### Volume per atom, shear modulus and bulk modulus calculated for crystals of space group P-6m2 that contain chlorine

For 10 crystals of space group P-6m2 that contain chlorine, the volume per atom, shear modulus and bulk modulus were calculated with PET-OMat-S using UPET and are given below.

```
crystal,volume per atom (Å³),shear modulus (GPa),bulk modulus (GPa)
KBa2PCl2,35.61,12,22.22
KHfAsCl2,30.60,8,37.23
Hf2NCl,14.87,77,124.70
Sc2Mn2N3Cl3,16.28,22,51.65
CsRbNi2Cl6,26.80,6,16.24
KSnAsCl2,33.65,6,17.44
KTiAsCl2,28.29,9,33.45
Cs2SnPCl,43.14,4,17.90
Y2Mn2N3Cl3,18.06,20,48.92
Mg2PCl,22.95,16,49.54
```

The shear modulus ranges from 4 GPa for Cs2SnPCl to 77 GPa for Hf2NCl. As a tendency, the shear modulus is higher for the crystals with a higher bulk modulus. KHfAsCl2 does not follow this tendency: its bulk modulus is higher than that of KBa2PCl2 (37.23 GPa compared with 22.22 GPa), yet its shear modulus is lower (8 GPa compared with 12 GPa). A mean shear modulus of 40 GPa is found for the 3 crystals that contain nitrogen, against 9 GPa for the remaining ones.